This brief records the lattice parameter a, longitudinal speed of sound, elastic constant C12 and transverse speed of sound calculated for 7 crystals of space group Fm-3m that contain chlorine. All values came from r2SCAN calculations run in the unnamed plane-wave code.

| crystal | a (Å) | longitudinal speed of sound (km/s) | C12 (GPa) | transverse speed of sound (km/s) |
|---|---|---|---|---|
| Rb2SnCl6 | 10.179 | 2.79 | 10.45 | 1.571 |
| Cs2SnCl6 | 10.482 | 2.43 | 8.50 | 1.373 |
| Rb2WCl6 | 9.976 | 2.61 | 11.99 | 1.436 |
| K2InAgCl6 | 10.365 | 3.85 | 20.41 | 1.833 |
| K2AlAgCl6 | 10.022 | 4.23 | 22.64 | 2.091 |
| K2WCl6 | 9.798 | 2.93 | 14.07 | 1.577 |
| Cs2WCl6 | 10.313 | 2.28 | 9.46 | 1.248 |

Of all entries, K2AlAgCl6 gave the highest elastic constant C12 (22.64 GPa) and Cs2SnCl6 the lowest (8.50 GPa). Where the elastic constant C12 was higher, the longitudinal speed of sound was usually higher too. Rb2WCl6 and Rb2SnCl6 went against this tendency. Rb2WCl6 had the higher elastic constant C12 (11.99 GPa against 10.45 GPa), yet its longitudinal speed of sound (2.61 km/s) was lower than that of Rb2SnCl6 (2.79 km/s). The mean elastic constant C12 was 19.04 GPa for the 3 crystals that contain potassium and 10.10 GPa for all other entries.